Table 1 lists the distance to the site's neighbours and change in volume per atom of 11 point defects in crystals that contain tellurium, calculated at the PET-OMat-S level with UPET.

| crystal | crystal structure | defect | mean distance to neighbours (Å) | change in volume (%) |
|---|---|---|---|---|
| Cd5Te2SeS2 | R3m | As-doped, cell of 30 atoms | 2.6019 | -1.47 |
| SnPb4TeSe4 | Cm | Al-doped, cell of 30 atoms | 2.6865 | -2.11 |
| ZnCdTe2 | P3m1 | 11.1% Li, −0.5% biaxial strain in the (0001) plane | 2.7000 | -0.54 |
| CrNiTe2 | P-3m1 | 16.7% Sb | 2.7091 | -1.11 |
| Ni5Te8 | P-3m1 | Zn-doped, cell of 26 atoms | 2.7480 | 0.65 |
| MgZn2Hg2Te5 | I-4m2 | Au-doped, cell of 50 atoms | 2.7663 | -0.48 |
| BeTe | zinc blende | As-doped, cell of 54 atoms | 2.7717 | 1.99 |
| Zn3CdTe2Se2 | Pm | In-doped, cell of 32 atoms | 2.7846 | 2.04 |
| Mg2InAgTe4 | I-42m | Ge-doped, cell of 32 atoms | 2.7937 | -0.53 |
| ScTaGe2Te2 | P4mm | Bi-doped, cell of 24 atoms | 2.9346 | 2.92 |
| Zn5Cd2Te6S | R3m | 6.67% Ga | 2.9748 | 1.28 |

With few exceptions, the change in volume per atom is larger where the distance to the site's neighbours is larger. For Ge-doped Mg2InAgTe4 and Zn-doped Ni5Te8, the trend does not hold: the distance to the site's neighbours is 2.7937 Å for Ge-doped Mg2InAgTe4 and 2.7480 Å for Zn-doped Ni5Te8, whereas the change in volume per atom is -0.53 % and 0.65 %, respectively, so the change in volume per atom of Ge-doped Mg2InAgTe4 is smaller. The distance to the site's neighbours hardly distinguishes In-doped Zn3CdTe2Se2 (2.7846 Å) from Ge-doped Mg2InAgTe4 (2.7937 Å), but the change in volume per atom does, at 2.04 % and -0.53 %. The change in volume per atom ranges from -2.11 % for Al-doped SnPb4TeSe4 to 2.92 % for Bi-doped ScTaGe2Te2.